Results for crystals of space group I-4m2: mean nearest-neighbour distance and Fermi velocity

We calculated the mean nearest-neighbour distance and Fermi velocity of 13 crystals of space group I-4m2 with PBEsol, using VASP, and collect the results here. The mean atomic mass is not a result of the calculations. It follows directly from the formula.

| crystal | mean atomic mass (u) | mean nearest-neighbour distance (Å) | mean Fermi velocity (×10⁵ m/s) |
|---|---|---|---|
| NiPtGe | 108.8 | 2.45 | 8.5 |
| FeCo2Ni | 58.1 | 2.46 | 3.1 |
| CoNi2Pd | 70.7 | 2.53 | 2.7 |
| TiGe | 60.2 | 2.54 | 3.6 |
| PtSiGe | 98.6 | 2.56 | 7.1 |
| NbRuSi2 | 62.5 | 2.57 | 3.7 |
| NbRuGe2 | 84.8 | 2.62 | 4.0 |
| TaAl2Cu | 74.6 | 2.64 | 3.6 |
| TiAl2Ag | 52.4 | 2.75 | 3.8 |
| MgTi2Ga | 47.4 | 2.77 | 1.9 |
| MgGaIn | 69.6 | 2.85 | 12.4 |
| SnSb | 120.2 | 3.08 | 10.3 |
| SnBi | 163.8 | 3.15 | 11.0 |

The Fermi velocity spans from 1.9 ×10⁵ m/s for MgTi2Ga to 12.4 ×10⁵ m/s for MgGaIn. There is a tendency for the Fermi velocity and the mean atomic mass to rise together, so a higher Fermi velocity usually comes with a higher mean atomic mass. One exception is TiAl2Ag, with a Fermi velocity of 3.8 ×10⁵ m/s and a mean atomic mass of 52.4 u, compared with CoNi2Pd, with a Fermi velocity of 2.7 ×10⁵ m/s and a mean atomic mass of 70.7 u. Its Fermi velocity is higher, but its mean atomic mass is lower. A second exception is MgGaIn against PtSiGe: MgGaIn has the higher Fermi velocity (12.4 ×10⁵ m/s against 7.1 ×10⁵ m/s), yet its mean atomic mass of 69.6 u is lower than the 98.6 u of PtSiGe. Crystals that contain titanium, 3 in this table, average 3.1 ×10⁵ m/s in Fermi velocity, while the others average 6.6 ×10⁵ m/s.